The calculated densities of states near the Fermi level of a set of crystals that contain tungsten

Using optB86b-vdW in VASP, we calculated the densities of states near the Fermi level of 8 crystals that contain tungsten, and the results are collected in the table below. The crystal structures had already been relaxed with PBE+D3(BJ) before these calculations were made. Unlike the other columns, the mean atomic mass was not calculated but simply read off the chemical formula.

| crystal | DOS within 0.2 eV of the Fermi level (states/eV per atom) | mean atomic mass (u) |
|---|---|---|
| ZrWTe2Se2 (P3m1) | 0.465 | 114.70 |
| TaWTe2S2 (P-6m2) | 0.616 | 114.02 |
| PtWS4 (P-6m2) | 0.531 | 84.53 |
| WPCl (P-6m2) | 0.640 | 83.42 |
| NbWSe2S2 (Cm) | 0.491 | 83.13 |
| TaWS4 (P-6m2) | 0.391 | 82.17 |
| NbWS4 (P-6m2) | 0.425 | 67.50 |
| VWS4 (P-6m2) | 0.344 | 60.50 |

Of all the crystals here, WPCl has the highest density of states near the Fermi level, at 0.640 states/eV per atom, and VWS4 the lowest density of states near the Fermi level, at 0.344 states/eV per atom. As a loose trend, the mean atomic mass is higher in those crystals whose density of states near the Fermi level is higher. One pair that breaks the pattern is WPCl and ZrWTe2Se2. Although WPCl has a higher density of states near the Fermi level (0.640 states/eV per atom, compared with 0.465 states/eV per atom for ZrWTe2Se2), its mean atomic mass is lower (83.42 u, compared with 114.70 u). Swapping one element for those below it in its group does not change the density of states near the Fermi level in one direction: VWS4 0.344 states/eV per atom, NbWS4 0.425 states/eV per atom, TaWS4 0.391 states/eV per atom.